I ran PBE calculations in VASP for 13 crystals that contain zinc, and the table collects their band gaps. All structures come from an earlier relaxation with PBEsol. The mean atomic mass column comes from the chemical formula alone.

<table>
<tr><th>crystal</th><th>structure</th><th>band gap (eV)</th><th>mean atomic mass (u)</th></tr>
<tr><td>ZnS</td><td>P3m1</td><td>2.26</td><td>48.7</td></tr>
<tr><td>Zn3HgTe4</td><td>P6_3mc</td><td>0.75</td><td>113.4</td></tr>
<tr><td>Sr3ZnHF7</td><td>Amm2</td><td>2.91</td><td>38.5</td></tr>
<tr><td>ZnTe</td><td>zinc blende</td><td>1.36</td><td>96.5</td></tr>
<tr><td>Hf4Zn3SnO12</td><td>Im-3</td><td>3.61</td><td>61.0</td></tr>
<tr><td>ZnCd3Se4</td><td>Cmmm</td><td>0.00</td><td>89.8</td></tr>
<tr><td>LiZn</td><td>P4/mmm</td><td>0.00</td><td>36.2</td></tr>
<tr><td>ZnCd2SeS2</td><td>Imm2</td><td>1.16</td><td>72.2</td></tr>
<tr><td>Zn2Fe3Au</td><td>P-3m1</td><td>0.00</td><td>82.5</td></tr>
<tr><td>ZnCu2O4</td><td>I4_1/amd</td><td>0.37</td><td>36.6</td></tr>
<tr><td>Zn2SeS</td><td>R-3m</td><td>0.00</td><td>60.4</td></tr>
<tr><td>MgZnO2</td><td>P3m1</td><td>1.80</td><td>30.4</td></tr>
<tr><td>Li4Zn3GaAg8</td><td>Pm-3m</td><td>0.00</td><td>72.3</td></tr>
</table>

Knowing the band gap of a crystal here tells you little about its mean atomic mass. Averaged over the 3 crystals that contain oxygen, the band gap is 1.93 eV, against 0.84 eV for the rest.